# Calculated mean nearest-neighbour distance and minimum optical phonon frequency of crystals that contain bismuth

We compute the mean nearest-neighbour distance and minimum optical phonon frequency of 13 crystals that contain bismuth with PET-OMat-S+D3(BJ), using UPET, and collect the results in the table below.

| crystal | structure | mean nearest-neighbour distance (Å) | min. optical phonon at Γ (cm⁻¹) |
|---|---|---|---|
| BiSbSe3 | C2/m | 2.8462 | 45.6 |
| Bi2Sb2Te5Se | P2/m | 3.0273 | 42.3 |
| Bi2Sb2Te3Se3 | Pm | 2.9052 | 35.3 |
| BiSb3Se6 | R3m | 2.8486 | 20.5 |
| Bi3Te2Se | P-3m1 | 3.0307 | 19.5 |
| Bi3TeSe2 | P-3m1 | 2.9707 | 19.0 |
| Bi3Te2Se | P3m1 | 3.0322 | 17.9 |
| BiSb3Te3S3 | R3m | 2.8441 | 13.1 |
| BiSeS | C2/m | 2.5669 | 12.1 |
| TaNb2BiO10 | Amm2 | 1.9087 | −38.9 |
| Bi2SeS2 | P-3m1 | 2.7082 | −44.4 |
| CuBiCl4 | C2/m | 2.6197 | −85.2 |
| BaNb2Bi2O11 | R-3m | 2.0415 | −121.8 |

The minimum optical phonon frequency and the mean nearest-neighbour distance follow a common trend: where the minimum optical phonon frequency is higher, the mean nearest-neighbour distance is usually larger too. The trend does not hold for BiSbSe3 and Bi3Te2Se (P3m1). Although the minimum optical phonon frequency of BiSbSe3 is higher (45.6 cm⁻¹ against 17.9 cm⁻¹), its mean nearest-neighbour distance is smaller (2.8462 Å against 3.0322 Å). The table spans minimum optical phonon frequency values between −121.8 cm⁻¹, for BaNb2Bi2O11, and 45.6 cm⁻¹, for BiSbSe3. For the 9 entries that contain selenium, the average minimum optical phonon frequency comes to 18.6 cm⁻¹, while the remaining entries average −58.2 cm⁻¹. In this table, a negative frequency denotes an imaginary mode, and an imaginary mode shows that the structure is not stable in this form.